The lattice parameter a, density and band gap of crystals of space group P-3m1 that contain germanium

The table lists the lattice parameter a, density and band gap of 13 crystals of space group P-3m1 that contain germanium, all calculated with r2SCAN+rVV10 in VASP.

| crystal | a (Å) | density (g/cm³) | band gap (eV) |
|---|---|---|---|
| GeSnC | 3.697 | 6.2 | 0.00 |
| SiGe | 3.902 | 3.9 | 0.37 |
| SiGe3 | 3.956 | 4.6 | 0.42 |
| Sc2Ge2Se5 | 3.913 | 5.0 | 0.95 |
| GeTeSe | 3.707 | 6.0 | 0.00 |
| Sc2Ge2O5 | 3.247 | 4.5 | 1.09 |
| GeH | 4.011 | 3.6 | 1.27 |
| Al2Ge2O5 | 2.953 | 4.8 | 0.00 |
| In4GeTe6S | 4.186 | 6.2 | 0.00 |
| Ge3Sn | 4.160 | 5.5 | 0.00 |
| Al2Ge2S5 | 3.601 | 3.5 | 0.00 |
| In2Ge2S5 | 3.813 | 4.7 | 0.53 |
| Ga2Ge2Se5 | 3.802 | 5.7 | 0.00 |

Knowing the lattice parameter a of a crystal here tells little about its band gap. The lattice parameter a ranges from 2.953 Å for Al2Ge2O5 to 4.186 Å for In4GeTe6S. The lattice parameter a hardly separates SiGe3 from Sc2Ge2Se5, at 3.956 Å and 3.913 Å, while the band gap does, at 0.42 eV and 0.95 eV.